# Results for point defects in crystals that contain tungsten: gap between filled and empty levels and maximum shift of a host atom

Runs with GFN1-xTB in tblite give the gap between filled and empty levels and maximum shift of a host atom of 9 point defects in crystals that contain tungsten shown below.

```
crystal    crystal structure                                                                     defect  gap between filled and empty levels (eV)  max. shift of a host atom (Å)
WMoSe2S2                P3m1                                           O interstitial, cell of 37 atoms                                      0.15                           1.39
WMoS4                  P-6m2  Cu interstitial, +3% biaxial strain in the (0001) plane, cell of 25 atoms                                      0.00                           0.34
WSeS                   P-6m2                                  W vacancy (next to 6 S), cell of 35 atoms                                      0.74                           0.31
W3MoSe6S2               P3m1                                 Se vacancy (site 3 of 6), cell of 35 atoms                                      0.41                           0.18
W3MoSe4S4                 Pm                           Se-on-W antisite (site 1 of 3), cell of 24 atoms                                      0.30                           0.15
WMoSe4                 P-6m2                                 Se vacancy (next to 3 W), cell of 23 atoms                                      0.18                           0.11
W4Se7S                  P3m1                                           H interstitial, cell of 37 atoms                                      0.00                           0.07
WMoSe3S                 P3m1                                                S vacancy, cell of 23 atoms                                      0.11                           0.07
WS2                 P6_3/mmc      S vacancy, −1.5% biaxial strain in the (0001) plane, cell of 23 atoms                                      0.45                           0.07
```

Sorted by gap between filled and empty levels, the crystals show no clear pattern in maximum shift of a host atom.